This table gathers calculated lattice thermal conductivity at 300 K, longitudinal speed of sound and linear thermal expansion coefficient at 300 K for 9 crystals that contain calcium. The calculations were done in UPET 0.3.1 with PET-OMAD-S.

```
crystal,structure,lattice thermal conductivity at 300 K (W/(m K)),longitudinal speed of sound (km/s),linear thermal expansion at 300 K (×10⁻⁶/K)
Ca2AsI,R-3m,1.8,3.766,24.10
CaCd2As2,P-3m1,2.3,3.986,15.46
Ca3BiN,Pm-3m,4.2,5.034,15.37
CaCd3F8,Pm-3m,3.0,5.069,18.09
CaCdF4,P4/mmm,3.6,5.469,18.55
CaZn2P2,P-3m1,5.7,5.603,11.55
Ca2ZnN2,I4/mmm,9.1,6.161,10.15
CaS,rock salt,24.4,6.554,12.15
CaMg3O4,Pm-3m,12.9,9.086,13.93
```

The linear thermal expansion coefficient at 300 K spans from 10.15 ×10⁻⁶/K for Ca2ZnN2 to 24.10 ×10⁻⁶/K for Ca2AsI. On the whole, the linear thermal expansion coefficient at 300 K goes down as the lattice thermal conductivity at 300 K goes up: where the lattice thermal conductivity at 300 K is higher, the linear thermal expansion coefficient at 300 K tends to be smaller. CaCdF4 and CaCd2As2 go against this. Although CaCdF4 has the higher lattice thermal conductivity at 300 K of the two, 3.6 W/(m K) against 2.3 W/(m K), its linear thermal expansion coefficient at 300 K is larger, 18.55 ×10⁻⁶/K against 15.46 ×10⁻⁶/K.